Comparison of band gaps across crystals that contain gallium

For 15 crystals that contain gallium, the band gaps were calculated with HSE06, using VASP, and the results are collected in the following table. Prior to these calculations, each crystal structure was relaxed with r2SCAN. No calculation is needed for the mean atomic mass, which is determined by the formula of each crystal.

```
crystal         structure  mean atomic mass (u)  band gap (eV)
Sc3GaN4              R-3m                  32.6            1.5
Al3GaP4              Pmm2                  34.3            0.0
Al2GaAsP2           I-4m2                  43.4            2.2
AlGa5As2N4           P3m1                  48.5            0.0
GaInCdO4             Imma                  51.6            2.7
Ga8SbP7             F-43m                  56.0            1.6
GaCd2AgO4             I-4                  58.3            1.1
Al2Ga3InAs6            Cm                  69.0            1.5
Ga2SbAs2P            Imm2                  73.7            0.0
AlGa4In3As8            Pm                  78.1            0.7
Ga3In2As5             R3m                  81.3            0.6
Al2GaIn2Sb3As2         Pm                  86.8            0.6
Ga3AgAs2Te2         P-4m2                  90.3            0.7
Ba4Y2ScGaSe10          Cm                  90.6            2.0
MnGaTe2I             P2/m                 101.4            0.4
```

If the crystals are sorted by band gap, the values of mean atomic mass show no recognisable trend.